**Crystals that contain aluminium: density of states near the Fermi level and density**

We calculate the density of states near the Fermi level and density of 13 crystals that contain aluminium with PBEsol, running VASP, and collect the results in this table. The formula alone fixes the mean atomic mass, so this column is not a calculated result.

```
crystal     structure  DOS within 0.2 eV of the Fermi level (states/eV per atom)  mean atomic mass (u)  density (g/cm³)
MgAl4            C2/m                                                       0.39                    26             2.54
CaZrAl8          C2/m                                                       0.49                    35             3.04
Al3InP4         Pm-3m                                                       0.45                    40             3.86
Al3B2As2N3        R3m                                                       0.12                    29             3.99
SrAl2Ge2        P-3m1                                                       0.12                    57             4.20
AlSb2AsP2       I-4m2                                                       0.25                    68             4.39
Al2Co            Cmcm                                                       0.48                    38             4.94
LuMgAl3In3      P-4m2                                                       0.43                    78             6.32
MnAl2Ni3       P4/mmm                                                       0.54                    47             6.71
TaAl6W         P4/mmm                                                       0.43                    66             7.17
Ti3AlRh4        Im-3m                                                       1.19                    73             8.54
TaAl             C2/m                                                       0.55                   104            10.40
AlPt2Ir2As       P4mm                                                       0.66                   146            15.75
```

MgAl4 shows the lowest density (2.54 g/cm³), while AlPt2Ir2As shows the highest (15.75 g/cm³). Crystals with a higher mean atomic mass mostly have a higher density as well. AlSb2AsP2 and MnAl2Ni3 run against this tendency: AlSb2AsP2 has the higher mean atomic mass (68 u against 47 u), yet its density is lower (4.39 g/cm³ against 6.71 g/cm³). The atoms of AlSb2AsP2 occupy 25.694 Å³ each, compared with 11.759 Å³ for MnAl2Ni3. This larger volume per atom outweighs the heavier atoms and makes AlSb2AsP2 the less dense of the two.

Calculations of this kind cannot tell whether every crystal here can be made. Some of them exist only on paper.